## Calculated defect formation energy, outward shift of the neighbours and maximum shift of a host atom for point defects in crystals that contain tantalum

Listed below are the defect formation energy, outward shift of the neighbours and maximum shift of a host atom of 9 point defects in crystals that contain tantalum. The values were calculated with Quantum ESPRESSO 7.5 at the PBEsol level.

| crystal | crystal structure | defect | defect formation energy (eV) | mean outward shift of neighbours (Å) | max. shift of a host atom (Å) |
|---|---|---|---|---|---|
| Ta3NbO10 | Pm | O vacancy (site 7 of 10), cell of 27 atoms | 6.0 | 1.12 | 1.1 |
| TaNb3Al4O16 | Immm | Al vacancy (site 1 of 2), cell of 23 atoms | 12.3 | 0.21 | 0.3 |
| TaNbO5 | Pmc2_1 | Ta vacancy, cell of 27 atoms | 18.6 | 0.10 | 0.5 |
| TaAs | I4_1md | Ta-on-As antisite, cell of 36 atoms | 5.4 | 0.07 | 0.2 |
| TaV2 | cubic Laves | Ta vacancy, cell of 23 atoms | 5.7 | 0.04 | 0.1 |
| TaC | I4/mmm | C vacancy, −1.6% biaxial strain in the (001) plane, cell of 31 atoms | 0.5 | 0.02 | 0.0 |
| Ta4C3 | R3m | C vacancy (site 3 of 3), cell of 27 atoms | 0.8 | 0.02 | 0.1 |
| TaNb3C4 | Pm-3m | Nb-on-Ta antisite, cell of 32 atoms | 0.1 | 0.01 | 0.0 |
| Ta | bcc | Ta vacancy, cell of 31 atoms | 3.0 | -0.15 | 0.1 |

A larger maximum shift of a host atom is generally accompanied by a larger outward shift of the neighbours, although the trend is not strict. An exception is provided by the Ta vacancy in Ta and the C vacancy in TaC: the Ta vacancy in Ta has the larger maximum shift of a host atom (0.1 Å against 0.0 Å), yet its outward shift of the neighbours is smaller (-0.15 Å against 0.02 Å). The outward shifts of the neighbours range from -0.15 Å for the Ta vacancy in Ta to 1.12 Å for the O vacancy in Ta3NbO10. The mean outward shift of the neighbours is 0.48 Å for the 3 members that contain oxygen and 0.00 Å for the remainder of the set. The defects considered are neutral, and the pure elements serve as reference for the exchanged atoms in their energies.